# Density of states near the Fermi level and Fermi velocity of crystals with the hcp structure

This table covers 9 crystals with the hcp structure. Its columns give the density of states near the Fermi level and Fermi velocity, computed with LDA using FLEUR MaX-R8.1. The atoms were not relaxed in these runs. That step had been done before, with PBE.

\begin{tabular}{lrr}
\hline
crystal & DOS within 0.2 eV of the Fermi level (states/eV per atom) & mean Fermi velocity (×10⁵ m/s) \\
\hline
Zn & 0.196 & 14.563 \\
Cd & 0.270 & 12.651 \\
Cu & 0.334 & 9.661 \\
Ru & 0.831 & 6.350 \\
Nb & 1.415 & 4.719 \\
Rh & 1.707 & 3.955 \\
Zr & 1.066 & 3.204 \\
Sc & 2.032 & 2.266 \\
Ni & 2.097 & 1.904 \\
\hline
\end{tabular}

Zn has the highest Fermi velocity here, 14.563 ×10⁵ m/s. Ni has the lowest, 1.904 ×10⁵ m/s. Now compare the Fermi velocity with the density of states near the Fermi level. Crystals whose Fermi velocity is higher mostly have a lower density of states near the Fermi level. This is a tendency, not a strict rule. Nb and Zr break the pattern. The Fermi velocity of Nb is higher: 4.719 ×10⁵ m/s against 3.204 ×10⁵ m/s. But its density of states near the Fermi level is higher: 1.415 states/eV per atom against 1.066 states/eV per atom.